Each row gives net spin moment per atom, density, formation energy and mean nearest-neighbour distance for one of 10 crystals that contain platinum. The values come from rev-vdW-DF2 calculations in VASP.

```
crystal    structure  net moment per atom (μB)  density (g/cm³)  formation energy (eV/atom)  mean nearest-neighbour distance (Å)
MnPtBi      P4_2/mmc                      1.46             11.5                        0.10                                 2.78
Fe3Ni3Pt2       P4mm                      1.38             12.3                       −0.12                                 2.56
MnPtGe      P4_2/mmc                      1.34             10.2                       −0.14                                 2.58
MnPtS4          P2/m                      0.47              5.9                       −0.55                                 2.35
VPtTe2Se2       P3m1                      0.23              7.8                       −0.38                                 2.60
CrPt3Se8        P2/m                      0.22              8.5                       −0.38                                 2.52
VPtSe2S2       P-3m1                      0.20              6.7                       −0.60                                 2.46
VPtS4          P-3m1                      0.18              5.7                       −0.70                                 2.39
VPt2Se6        P-3m1                      0.14              8.1                       −0.45                                 2.53
PtReSnS6        P3m1                      0.09              6.5                       −0.39                                 2.46
```

Where the mean nearest-neighbour distance is larger, the formation energy is mostly higher too. VPtTe2Se2 and Fe3Ni3Pt2 go against this tendency. VPtTe2Se2 has the larger mean nearest-neighbour distance of the two (2.60 Å against 2.56 Å). Yet its formation energy is lower: −0.38 eV/atom against −0.12 eV/atom. MnPtBi and MnPtS4 mark the two ends of the mean nearest-neighbour distance range. The value is 2.78 Å for MnPtBi and 2.35 Å for MnPtS4.